Calculated mean nearest-neighbour distance, density and density of states near the Fermi level for crystals that contain nitrogen

For 10 crystals that contain nitrogen, the mean nearest-neighbour distance, density and density of states near the Fermi level were calculated with LDA, using Quantum ESPRESSO. The results are collected in the table that follows. The mean atomic mass is included for reference. It depends only on the formula and not on any calculation. As a rule, LDA slightly underestimates volumes, which leads to densities a little above the measured values.

```
crystal   structure  mean nearest-neighbour distance (Å)  density (g/cm³)  DOS within 0.2 eV of the Fermi level (states/eV per atom)  mean atomic mass (u)
TaW2N3        P-6m2                                 2.18             16.2                                                        0.4                 98.44
HfCrW2N2       P4mm                                 2.09             15.2                                                        0.4                104.36
Mn3RhN        Pm-3m                                 1.99              9.4                                                        1.2                 56.35
HfTi3N4        Cmmm                                 2.11              8.2                                                        0.4                 47.26
NbAlN2        P-3m1                                 2.07              6.5                                                        0.3                 36.98
In4As3N        Pmm2                                 2.38              6.1                                                        0.1                 87.26
BSbN2         P-6m2                                 1.91              5.8                                                        0.4                 40.15
Al2BAsN2      I-4m2                                 1.89              4.0                                                        0.3                 27.95
TiAl3N4       P-43m                                 1.90              3.6                                                        0.5                 23.11
Al3PN2         P3m1                                 1.95              3.0                                                        0.1                 23.32
```

Among these crystals, TaW2N3 has the highest density, at 16.2 g/cm³, and Al3PN2 the lowest, at 3.0 g/cm³. Read row by row, the table suggests that the density mostly follows the mean atomic mass upward. One departure from the rule concerns In4As3N and HfTi3N4. Although In4As3N has the higher mean atomic mass (87.26 u, compared with 47.26 u), its density of 6.1 g/cm³ is lower than the 8.2 g/cm³ of HfTi3N4. With a volume per atom of 23.628 Å³, against 9.609 Å³ for HfTi3N4, the atoms of In4As3N are spread out enough to make it the less dense of the two, even though they are heavier. The 4 crystals that contain aluminium have a mean density of 4.3 g/cm³, the others one of 10.2 g/cm³.